## Volume per atom, Fermi velocity, density of states near the Fermi level and maximum zone-centre phonon frequency without LO shift across crystals of two elements

The following table collects calculated values of the volume per atom, Fermi velocity, density of states near the Fermi level and maximum zone-centre phonon frequency without LO shift for 7 crystals of two elements. Each value was obtained with PBE, as implemented in VASP 6.6.1.

```
crystal     structure  volume per atom (Å³)  mean Fermi velocity (×10⁵ m/s)  DOS within 0.2 eV of the Fermi level (states/eV per atom)  max. phonon at Γ, no LO shift (cm⁻¹)
ZrTi        CsCl type                 19.95                           3.033                                                      2.193                                194.39
NbMo3      Cu3Au type                 16.65                           3.578                                                      1.586                                240.69
CoCu           P4/nmm                 11.47                           3.494                                                      0.840                                265.94
TiO         rock salt                  9.84                           5.319                                                      0.645                                388.71
Co2P     antifluorite                 11.41                           4.818                                                      0.543                                399.44
NiGe        CsCl type                 13.19                           6.291                                                      0.533                                133.44
ZrSe        NiAs type                 20.06                           4.207                                                      0.369                                213.10
```

The table shows a tendency for the maximum zone-centre phonon frequency without LO shift to decrease as the volume per atom increases. The tendency does not hold for ZrSe and NiGe: ZrSe has the larger volume per atom, 20.06 Å³ against 13.19 Å³, but a higher maximum zone-centre phonon frequency without LO shift, 213.10 cm⁻¹ against 133.44 cm⁻¹. The volume per atom ranges from 9.84 Å³ for TiO to 20.06 Å³ for ZrSe.

The volumes obtained with PBE usually exceed measured ones slightly. The densities it gives are therefore slightly low.